The following table gives the gap between filled and empty levels and defect formation energy for 11 point defects in crystals that contain carbon. These values come from PBE calculations carried out in VASP.

| crystal | crystal structure | defect | gap between filled and empty levels (eV) | defect formation energy (eV) |
|---|---|---|---|---|
| Ru4Ge3C | R3 | Ru vacancy (site 1 of 2), cell of 31 atoms | 0.00 | 0.81 |
| Cs2CdFeC6N6 | Fm-3m | N vacancy, cell of 31 atoms | 0.00 | 4.74 |
| Si6GeC5 | P31m | C vacancy (site 2 of 2), cell of 35 atoms | 0.00 | 2.96 |
| HfSiC2 | R3m | Hf vacancy, cell of 27 atoms | 0.00 | 7.07 |
| Si4Ge5Sn2C | Cm | Sn interstitial, cell of 25 atoms | 0.08 | 2.35 |
| SiC | P6_3mc | Si vacancy (site 2 of 2), −1.5% biaxial strain in the (0001) plane, cell of 31 atoms | 0.39 | 6.76 |
| GeSiC2 | R3m | Si-on-C antisite (site 2 of 2), cell of 28 atoms | 0.39 | 1.17 |
| VSbC2 | R3m | Sb-on-V antisite, cell of 28 atoms | 0.81 | 1.92 |
| TiSiC2 | R3m | Si-on-Ti antisite, cell of 28 atoms | 1.44 | 0.04 |
| Si3Ge2C5 | P3m1 | C-on-Ge antisite (site 1 of 2), cell of 40 atoms | 1.62 | 2.48 |
| CaH2CClO3 | C2/m | C interstitial, cell of 33 atoms | 1.69 | 3.87 |

The defect formation energy is highest for the Hf vacancy in HfSiC2 (7.07 eV) and lowest for the Si-on-Ti antisite in TiSiC2 (0.04 eV). The defect formation energy and the gap between filled and empty levels show no clear relation in this set. For the 5 crystals that contain germanium, the mean defect formation energy is 1.95 eV. The remaining crystals average 4.07 eV. The defects are neutral, and their energies refer to atoms exchanged with the pure elements.